**Computed volume per atom and minimum direct gap for a set of crystals of four elements**

In this example, 8 crystals of four elements are compared. Their volume per atom and minimum direct gap were calculated with LDA, using VASP. The column of mean atomic mass was not produced by the calculations. It is simply worked out from the formula.

| crystal | structure | volume per atom (Å³) | minimum direct gap (eV) | mean atomic mass (u) |
|---|---|---|---|---|
| LuScV2O8 | I-4m2 | 11.834 | 2.691 | 37 |
| Sr3ZrTi2O9 | P-3m1 | 12.237 | 2.407 | 40 |
| BaCaZr2O6 | Pm | 14.113 | 3.355 | 46 |
| KLaZr2O6 | Pmm2 | 13.707 | 3.339 | 46 |
| In2Cd3SiO8 | Cm | 12.668 | 0.203 | 52 |
| Cs2LiLuCl6 | R-3m | 25.923 | 5.038 | 66 |
| ScNbCo2Bi2 | R3m | 18.116 | 1.131 | 112 |
| Mg3BeHg3Te7 | R3m | 31.442 | 0.233 | 113 |

The largest volume per atom in the table is found for Mg3BeHg3Te7 (31.442 Å³), and the smallest volume per atom for LuScV2O8 (11.834 Å³). As a rule, crystals with a larger volume per atom are seen to have a higher mean atomic mass as well, although there are exceptions. Not all crystals follow the trend, as BaCaZr2O6 and In2Cd3SiO8 show. The volume per atom is larger for BaCaZr2O6 (14.113 Å³ versus 12.668 Å³), but the mean atomic mass of BaCaZr2O6, 46 u, is lower than that of In2Cd3SiO8, 52 u. The table can be split into the 5 crystals that contain oxygen and the rest. The mean volume per atom is 12.912 Å³ for the first group and 25.160 Å³ for the second.